Point defects in crystals that contain titanium: maximum shift of a host atom and gap between filled and empty levels

This table holds 13 point defects in crystals that contain titanium. The maximum shift of a host atom and gap between filled and empty levels shown for each were calculated with r2SCAN in the unnamed code.

```
crystal,crystal structure,defect,max. shift of a host atom (Å),gap between filled and empty levels (eV)
BaTiAg2S4,I222,"Ti-on-Ag antisite, cell of 32 atoms",1.04,0.278
TiGeO4,Cmmm,"Ge vacancy, cell of 23 atoms",0.52,0.700
Ti2AlCuO6,R3,"Li interstitial, cell of 41 atoms",0.37,0.206
Y2Ti2O7,Fd-3m,"Ti vacancy, cell of 43 atoms",0.31,0.000
ZrTi3O8,Cmmm,"Ti vacancy (site 2 of 2), cell of 23 atoms",0.25,0.000
Mg4HfTiO8,C2/m,"H interstitial, cell of 29 atoms",0.25,0.000
Sr2TiO4,Immm,"Ti vacancy, −0.75% biaxial strain in the (100) plane, cell of 34 atoms",0.20,0.000
SrTiO3,I4/mcm,"Sr vacancy, cell of 39 atoms",0.19,0.000
CaTiO3,cubic perovskite,"O vacancy, cell of 39 atoms",0.18,0.000
CaTi2PbO6,P4mm,"Pb-on-Ca antisite, cell of 40 atoms",0.17,2.357
ZrHf2TiO8,I-4,"Ti vacancy, cell of 47 atoms",0.17,0.840
TiFe4Si3,P4/mmm,"Si vacancy (site 3 of 3), cell of 31 atoms",0.07,0.000
TiPtSi,Pnma,"Pt-on-Ti antisite, cell of 24 atoms",0.07,0.000
```

Maximum shift of a host atom does not follow gap between filled and empty levels here in any way I can make out.